## Crystals that contain tellurium: effective hole mass and band gap

Calculations with LDA in GPAW 26.7.0 gave the effective hole mass and band gap listed here. The table holds 15 crystals that contain tellurium. The crystal structures were relaxed beforehand with PBE+D3(BJ). The mean atomic mass does not depend on the method. It follows from the formula.

```json
[
  {"crystal": "Li2TeO3", "structure": "C2/c", "hole mass (mₑ)": 2.335, "mean atomic mass (u)": 31.6, "band gap (eV)": 3.202},
  {"crystal": "MoTeSe", "structure": "P6_3mc", "hole mass (mₑ)": 1.091, "mean atomic mass (u)": 100.8, "band gap (eV)": 0.521},
  {"crystal": "Mo4Te3S5", "structure": "Cm", "hole mass (mₑ)": 1.080, "mean atomic mass (u)": 77.2, "band gap (eV)": 0.496},
  {"crystal": "Mo2TeSe3", "structure": "Pmn2_1", "hole mass (mₑ)": 1.049, "mean atomic mass (u)": 92.7, "band gap (eV)": 0.668},
  {"crystal": "WMoTe2Se2", "structure": "P3m1", "hole mass (mₑ)": 1.045, "mean atomic mass (u)": 115.5, "band gap (eV)": 0.576},
  {"crystal": "W2TeSe3", "structure": "C2/m", "hole mass (mₑ)": 1.024, "mean atomic mass (u)": 122.0, "band gap (eV)": 0.702},
  {"crystal": "Mo2TeSe3", "structure": "P-3m1", "hole mass (mₑ)": 1.015, "mean atomic mass (u)": 92.7, "band gap (eV)": 0.393},
  {"crystal": "HgTe", "structure": "P3_221", "hole mass (mₑ)": 0.946, "mean atomic mass (u)": 164.1, "band gap (eV)": 0.393},
  {"crystal": "W4TeSe7", "structure": "Cm", "hole mass (mₑ)": 0.918, "mean atomic mass (u)": 118.0, "band gap (eV)": 0.794},
  {"crystal": "Mo2TeSeS2", "structure": "Cm", "hole mass (mₑ)": 0.854, "mean atomic mass (u)": 77.1, "band gap (eV)": 0.459},
  {"crystal": "W2TeS3", "structure": "P3m1", "hole mass (mₑ)": 0.779, "mean atomic mass (u)": 98.6, "band gap (eV)": 0.465},
  {"crystal": "ScSbTe2Se", "structure": "Cm", "hole mass (mₑ)": 0.543, "mean atomic mass (u)": 100.2, "band gap (eV)": 0.440},
  {"crystal": "Sc2Sb2Te3S3", "structure": "Cm", "hole mass (mₑ)": 0.384, "mean atomic mass (u)": 81.2, "band gap (eV)": 0.550},
  {"crystal": "Al2TeSe", "structure": "Cm", "hole mass (mₑ)": 0.366, "mean atomic mass (u)": 65.1, "band gap (eV)": 0.831},
  {"crystal": "ScBi2SbTe4Se2", "structure": "Pm", "hole mass (mₑ)": 0.171, "mean atomic mass (u)": 125.3, "band gap (eV)": 0.532}
]
```

In this table, band gap and effective hole mass show no clear relation.